# Results: electron affinity and band gap for films that contain zinc

For 13 films that contain zinc I calculated the electron affinity and band gap with LDA, using CP2K. The results are in the table. Structure relaxation was done earlier, with PBE.

```
crystal             crystal structure    film  electron affinity (eV)  band gap (eV)
K4ZnP2(11-20)                    R-3m   5.7 Å                   1.767           0.56
ZnHg4S5(11-20)                    R3m   8.3 Å                   4.952           0.88
ZnO(10-10)                   wurtzite  11.4 Å                   5.354           0.88
ZnCdSe2(11-20)                    R3m  16.8 Å                   4.737           0.99
Mg2ZnO3(001)                     Immm   9.1 Å                   3.445           1.12
ZnCd2Hg2Te5(11-20)                R3m   6.9 Å                   4.165           1.17
ZnCdHgS3(11-20)                  P3m1   8.2 Å                   4.699           1.31
Zn3Cd2TeSe4(100)                 Imm2   8.5 Å                   4.292           1.33
ScZnInO4(11-20)                   R3m   6.9 Å                   4.226           1.62
MgZnO2(11-20)                    P3m1   9.9 Å                   4.205           1.88
MgZnSeS(11-20)                   P3m1  12.1 Å                   3.994           2.11
Mg5ZnO6(100)                     C2/m  19.2 Å                   2.296           3.00
MgZnF4(100)                   P-42_1m   7.1 Å                   4.946           4.35
```

ZnO(10-10) has the largest electron affinity in the table, 5.354 eV, and K4ZnP2(11-20) has the smallest electron affinity, 1.767 eV. There is no clear tendency linking band gap and electron affinity among these entries.